Results for crystals of space group P2: Young's modulus, minimum optical phonon frequency and transverse speed of sound

For 6 crystals of space group P2 I calculated the Young's modulus, minimum optical phonon frequency and transverse speed of sound with PET-OMat-S, using UPET 0.3.1. The results are in the table.

```json
[
  {"crystal": "NiAuSn6Bi2", "Young's modulus (GPa)": 35.69, "min. optical phonon at Γ (cm⁻¹)": 36.83, "transverse speed of sound (km/s)": 1.21},
  {"crystal": "MgHgW2O8", "Young's modulus (GPa)": 108.52, "min. optical phonon at Γ (cm⁻¹)": 78.71, "transverse speed of sound (km/s)": 2.27},
  {"crystal": "ZnCdW2O8", "Young's modulus (GPa)": 109.61, "min. optical phonon at Γ (cm⁻¹)": 81.35, "transverse speed of sound (km/s)": 2.33},
  {"crystal": "MgCdW2O8", "Young's modulus (GPa)": 138.59, "min. optical phonon at Γ (cm⁻¹)": 93.44, "transverse speed of sound (km/s)": 2.73},
  {"crystal": "HfTiTa2Si8", "Young's modulus (GPa)": 266.80, "min. optical phonon at Γ (cm⁻¹)": 97.89, "transverse speed of sound (km/s)": 3.81},
  {"crystal": "Co3Ir4Ru", "Young's modulus (GPa)": 375.12, "min. optical phonon at Γ (cm⁻¹)": 83.17, "transverse speed of sound (km/s)": 3.05}
]
```

Of all the crystals in the table, HfTiTa2Si8 came out with the highest transverse speed of sound, 3.81 km/s, while NiAuSn6Bi2 came out with the lowest transverse speed of sound, 1.21 km/s. There was a general tendency for a higher transverse speed of sound to go with a higher minimum optical phonon frequency. One exception was Co3Ir4Ru: its transverse speed of sound was higher than that of MgCdW2O8 (3.05 km/s against 2.73 km/s), yet its minimum optical phonon frequency was lower (83.17 cm⁻¹ against 93.44 cm⁻¹).